Calculations with PET-OMat-S in UPET provide the mean nearest-neighbour distance and surface energy of the 15 films with (110) faces that contain tellurium compiled below.

| crystal | crystal structure | film | mean nearest-neighbour distance (Å) | surface energy (J/m²) |
|---|---|---|---|---|
| Pb2TeS(110) | P4/mmm | 12.6 Å | 2.912 | 0.03 |
| NbTe4(110) | P4/mcc | 18.7 Å | 2.871 | 0.09 |
| MgPb2Te2Se(110) | I4mm | 12.6 Å | 2.889 | 0.10 |
| HgCdTe2(110) | Pmc2_1 | 11.9 Å | 2.822 | 0.12 |
| CdTe(110) | zinc blende | 11.7 Å | 2.827 | 0.19 |
| MgZnTe2(110) | Pmc2_1 | 3.9 Å | 2.646 | 0.21 |
| Na2Te(110) | antifluorite | 10.2 Å | 3.096 | 0.26 |
| InCuTe2(110) | I-42d | 6.6 Å | 2.608 | 0.27 |
| Pb5TeS4(110) | I4/m | 6.7 Å | 2.763 | 0.28 |
| LiInTe2(110) | I-42d | 11.5 Å | 2.760 | 0.28 |
| HfGeTe4(110) | Cmc2_1 | 3.8 Å | 2.700 | 0.30 |
| ZrGeTe4(110) | Cmc2_1 | 3.8 Å | 2.705 | 0.32 |
| AlCuTe2(110) | I-42d | 8.5 Å | 2.568 | 0.32 |
| Pb6Te2SeS3(110) | P2/m | 3.8 Å | 2.766 | 0.36 |
| Ti5Te2Se2(110) | C2/m | 13.4 Å | 2.607 | 1.09 |

In most cases, the mean nearest-neighbour distance is smaller where the surface energy is higher. Pb6Te2SeS3(110) and InCuTe2(110) depart from this tendency. Pb6Te2SeS3(110) has the higher surface energy (0.36 J/m² against 0.27 J/m²), yet its mean nearest-neighbour distance (2.766 Å) is larger than that of InCuTe2(110) (2.608 Å). A similar departure occurs for Pb5TeS4(110) and MgZnTe2(110). Although Pb5TeS4(110) has the higher surface energy (0.28 J/m², compared with 0.21 J/m² for MgZnTe2(110)), the mean nearest-neighbour distance of Pb5TeS4(110) is larger, at 2.763 Å against 2.646 Å.